### Band gaps for crystals of space group R3m

Calculated values of band gaps for 11 crystals of space group R3m follow. Method: r2SCAN+rVV10. Program: VASP. Geometries come from an earlier relaxation with PBEsol. Mean atomic mass: from the formula, not computed.

```
crystal        mean atomic mass (u)  band gap (eV)
Al3In2N5                       38.1          1.350
Ga2AsP                         61.3          1.422
AlNi2AuSb2                     97.5          0.000
Si2GeSn                        61.9          0.171
SrHfPt2Bi2                    179.0          0.000
HgRuAs2                       112.9          0.000
Al4As3P                        45.5          1.676
BaSrHf2Pt4Bi4                 183.2          0.000
BaSnPCl                        80.6          1.260
InAlSb2                        96.3          0.922
In4Sb2AsP                     101.1          0.000
```

Ga2AsP (61.3 u) and Si2GeSn (61.9 u) match in mean atomic mass. Their band gap differs: 1.422 eV for Ga2AsP, 0.171 eV for Si2GeSn. Where the mean atomic mass is higher, the band gap is usually smaller. Ga2AsP has a higher mean atomic mass than Al3In2N5 (61.3 u against 38.1 u). Its band gap is nevertheless larger: 1.422 eV against 1.350 eV. Mean band gap: 1.089 eV for the 4 crystals that contain phosphorus, 0.349 eV for the rest.